Calculations with rev-vdW-DF2 in CP2K supplied the mean nearest-neighbour distance, minimum direct gap and maximum zone-centre phonon frequency without LO shift shown for the 6 crystals of three elements in this table.

| crystal | structure | mean nearest-neighbour distance (Å) | minimum direct gap (eV) | max. phonon at Γ, no LO shift (cm⁻¹) |
|---|---|---|---|---|
| BaLiSb | P-6m2 | 3.08 | 0.608 | 339.7 |
| CsGeCl3 | cubic perovskite | 2.87 | 1.015 | 108.7 |
| Si5GeC4 | I-4 | 1.96 | 1.097 | 751.4 |
| ScInN2 | P3m1 | 2.12 | 1.348 | 557.3 |
| YAl2N3 | Immm | 2.08 | 1.943 | 646.3 |
| Ca2SiO4 | I4/mmm | 1.95 | 5.234 | 745.4 |

Sorting the table by mean nearest-neighbour distance shows the maximum zone-centre phonon frequency without LO shift changing in the opposite direction in most cases, if not in all. Compare BaLiSb with CsGeCl3. The former has the larger mean nearest-neighbour distance, 3.08 Å against 2.87 Å, but its maximum zone-centre phonon frequency without LO shift is higher, 339.7 cm⁻¹ against 108.7 cm⁻¹. At 3.08 Å, the mean nearest-neighbour distance of BaLiSb is the largest listed, whereas that of Ca2SiO4, at 1.95 Å, is the smallest.